Results for crystals that contain oxygen: bulk modulus, formation energy and mean nearest-neighbour distance

The following table covers 10 crystals that contain oxygen. It shows their calculated bulk modulus, formation energy and mean nearest-neighbour distance, obtained with SevenNet-0 in SevenNet 0.13.0.

| crystal | bulk modulus (GPa) | formation energy (eV/atom) | mean nearest-neighbour distance (Å) |
|---|---|---|---|
| Ba2NbInO6 (P4/mmm) | 128.37 | −2.542 | 2.212 |
| YInO3 (C2/m) | 114.91 | −2.515 | 2.159 |
| Sc3InO6 (Pm) | 150.98 | −2.964 | 2.077 |
| Sc2Zn2CdO6 (R3m) | 135.31 | −2.275 | 2.046 |
| MgZn6O7 (Cm) | 126.94 | −1.635 | 2.000 |
| Mg2Cu3O5 (Imm2) | 75.63 | −1.296 | 1.974 |
| ScTaO4 (C2/m) | 153.07 | −3.233 | 1.951 |
| HfSi2GeO8 (Pmmm) | 243.51 | −2.467 | 1.844 |
| Si3GeN4O2 (P1) | 116.92 | −1.413 | 1.691 |
| NaHO (Pbcm) | 38.76 | −1.350 | 1.439 |

The bulk modulus and the formation energy tend to move in opposite directions. A crystal with a higher bulk modulus usually has a lower formation energy. The tendency does not hold everywhere. Take Sc2Zn2CdO6 and YInO3. The bulk modulus of Sc2Zn2CdO6 is 135.31 GPa and that of YInO3 is 114.91 GPa, so Sc2Zn2CdO6 has the higher bulk modulus. Even so, the formation energy of Sc2Zn2CdO6 is higher than that of YInO3, −2.275 eV/atom compared with −2.515 eV/atom. The highest bulk modulus in this set belongs to HfSi2GeO8, and the lowest bulk modulus belongs to NaHO. Their values are 243.51 GPa and 38.76 GPa.

Calculations of this kind do not show whether all of these crystals can be made. Some of them exist only on paper.